Formation energy, volume per atom and density for a set of crystals that contain sulfur

The table below lists the formation energy, volume per atom and density of 13 crystals that contain sulfur, as calculated with PET-MAD-S 1.6 in UPET.

```
crystal             formation energy (eV/atom)  volume per atom (Å³)  density (g/cm³)
Mg4CdS5 (R3m)                           -1.506                23.232             2.64
MgZn3S4 (Amm2)                          -1.174                20.318             3.56
AlGaS3 (R-3)                            -0.941                17.703             3.62
Zn3Bi2S2Cl8 (C2/m)                      -1.066                24.227             4.39
Zn2SeS (P-4m2)                          -0.938                21.126             4.75
CdSbS2Br (C2/m)                         -0.699                25.340             4.96
Cd5TeS4 (R3m)                           -0.749                27.092             5.01
In2Ag2TeS3 (C2)                         -0.522                26.591             5.22
In2TeS (Ima2)                           -0.470                29.949             5.40
TaCu3Se2S2 (Cmm2)                       -0.676                21.765             5.66
HfS2 (I4_1/amd)                         -1.720                23.479             5.72
Hg2Sn2Te3S (Pmmm)                       -0.204                28.426             7.69
Pb5Se4S (Immm)                          -0.686                29.019             7.92
```

In most cases, the crystals whose density is higher are also those whose volume per atom is larger. Consider, as a counterexample, TaCu3Se2S2 and CdSbS2Br. The density is 5.66 g/cm³ for TaCu3Se2S2 and 4.96 g/cm³ for CdSbS2Br, whereas the volume per atom is 21.765 Å³ and 25.340 Å³, so the volume per atom of TaCu3Se2S2 is smaller despite its higher density. For any crystal, the density is obtained by dividing the mean atomic mass by the volume per atom. Expressed in u and Å³, this ratio must be multiplied by 1.6605 to give g/cm³. Among these crystals, Pb5Se4S has the highest density and Mg4CdS5 the lowest.